**Point defects in crystals that contain niobium: density of states near the Fermi level and maximum shift of a host atom**

This table covers 12 point defects in crystals that contain niobium. Their density of states near the Fermi level and maximum shift of a host atom were calculated in VASP 6.6.1 at the r2SCAN level.

<table>
<tr><th>crystal</th><th>crystal structure</th><th>defect</th><th>DOS within 0.4 eV of the Fermi level (states/eV per atom)</th><th>max. shift of a host atom (Å)</th></tr>
<tr><td>HfTi2NbO8</td><td>Pmmm</td><td>O vacancy (next to 1 Nb and 2 Ti), cell of 35 atoms</td><td>0.224</td><td>0.4</td></tr>
<tr><td>NbSi2C3</td><td>P3m1</td><td>C-on-Si antisite (site 1 of 2), cell of 24 atoms</td><td>0.253</td><td>0.4</td></tr>
<tr><td>TaNbC2</td><td>P4/mmm</td><td>Ta vacancy, cell of 31 atoms</td><td>0.302</td><td>0.1</td></tr>
<tr><td>ZrTaNb2N4</td><td>P-6m2</td><td>H interstitial, cell of 33 atoms</td><td>0.240</td><td>0.0</td></tr>
<tr><td>HfTi2NbSi8</td><td>Pm</td><td>Si vacancy (site 1 of 8), cell of 23 atoms</td><td>0.254</td><td>0.4</td></tr>
<tr><td>TiNb2MoN4</td><td>P3m1</td><td>Nb-on-Mo antisite, cell of 32 atoms</td><td>0.389</td><td>0.0</td></tr>
<tr><td>NbRuO4</td><td>Cmmm</td><td>Ru vacancy, cell of 23 atoms</td><td>0.555</td><td>0.3</td></tr>
<tr><td>ZrNbC2</td><td>R-3m</td><td>Nb-on-Zr antisite, cell of 28 atoms</td><td>0.307</td><td>0.0</td></tr>
<tr><td>TiNbW2Si4</td><td>Pmm2</td><td>Ti-on-W antisite (next to 4 Nb, 6 Si and 2 W), cell of 32 atoms</td><td>0.410</td><td>0.1</td></tr>
<tr><td>NbH2</td><td>fluorite</td><td>H vacancy, cell of 47 atoms</td><td>0.334</td><td>0.0</td></tr>
<tr><td>HfNbC2</td><td>P4/mmm</td><td>B interstitial, cell of 33 atoms</td><td>0.270</td><td>0.5</td></tr>
<tr><td>Hf2TaNbN4</td><td>P3m1</td><td>Ta-on-Nb antisite, cell of 32 atoms</td><td>0.229</td><td>0.0</td></tr>
</table>

The highest density of states near the Fermi level in the table belongs to the Ru vacancy in NbRuO4 (0.555 states/eV per atom), the lowest to the O vacancy in HfTi2NbO8 (0.224 states/eV per atom). Comparing maximum shift of a host atom with density of states near the Fermi level across the table reveals no clear pattern. Mean density of states near the Fermi level: 0.244 states/eV per atom for the 4 crystals that contain hafnium, 0.349 states/eV per atom for the others.